## Computed shear modulus and Debye temperature for crystals that contain silicon

For 14 crystals that contain silicon, the table gives the shear modulus and Debye temperature, all calculated in UPET 0.3.1 at the PET-MAD-S 1.6 level.

\begin{tabular}{lrr}
\hline
crystal & shear modulus (GPa) & elastic Debye temperature (K) \\
\hline
TiVSi2 (Pmmm) & 70 & 534.85 \\
Be2SiSnSb3As (P1) & 38 & 310.01 \\
Hf5TiSi4 (P4/m) & 94 & 389.62 \\
SiGe3 (P-4m2) & 42 & 354.62 \\
TiSi (Cmmm) & 57 & 494.03 \\
CaSi6N8 (Imm2) & 98 & 822.30 \\
Si4SnC (Imm2) & 58 & 499.49 \\
BaNaLi4Si2 (Pmm2) & 18 & 334.02 \\
Ta2MoSi6 (C222) & 145 & 568.89 \\
BaSi2 (P4\_332) & 32 & 310.93 \\
Hf3Pt4Si (Pm) & 39 & 202.95 \\
Si3GeSn2N8 (Pm) & 75 & 566.63 \\
TaSi (Cmmm) & 89 & 375.14 \\
LaSiGe (I-4m2) & 22 & 229.51 \\
\hline
\end{tabular}

Among these, CaSi6N8 has the highest Debye temperature (822.30 K) and Hf3Pt4Si has the lowest Debye temperature (202.95 K). On the whole, a higher shear modulus goes along with a higher Debye temperature in this table. Compare Hf3Pt4Si with BaNaLi4Si2. Although the shear modulus of Hf3Pt4Si is higher (39 GPa against 18 GPa), its Debye temperature is lower, at 202.95 K against 334.02 K.